### Ionisation energy and surface energy in a set of films with (11-20) faces

The table covers 11 films with (11-20) faces. Its columns give the ionisation energy and surface energy, computed with PBEsol in VASP 6.6.1.

| crystal | crystal structure | film | ionisation energy (eV) | surface energy (J/m²) |
|---|---|---|---|---|
| LuYO3(11-20) | P3m1 | 5.4 Å | 3.937 | 1.671 |
| CaZrNi2Sb2(11-20) | R3m | 6.5 Å | 3.942 | 1.412 |
| LaAlO3(11-20) | R-3c | 5.4 Å | 5.874 | 1.293 |
| AlBN2(11-20) | P3m1 | 7.1 Å | 5.007 | 1.183 |
| Al2AsP(11-20) | R3m | 13.8 Å | 5.482 | 0.884 |
| Al2Ga3P4N(11-20) | R3m | 7.5 Å | 5.615 | 0.692 |
| GeSnPbC(11-20) | R3m | 8.1 Å | 4.256 | 0.680 |
| Al2InSb3(11-20) | P3m1 | 6.7 Å | 4.837 | 0.569 |
| In2TeC(11-20) | R3m | 7.9 Å | 4.878 | 0.530 |
| AlInSbAs(11-20) | R3m | 6.4 Å | 4.943 | 0.511 |
| ZnHg4Te4Se(11-20) | R3m | 9.0 Å | 5.031 | 0.171 |

The ionisation energy says little about the surface energy here. The two do not follow each other in any clear way. LuYO3(11-20) has the highest surface energy in the table, at 1.671 J/m². ZnHg4Te4Se(11-20) has the lowest surface energy, at 0.171 J/m².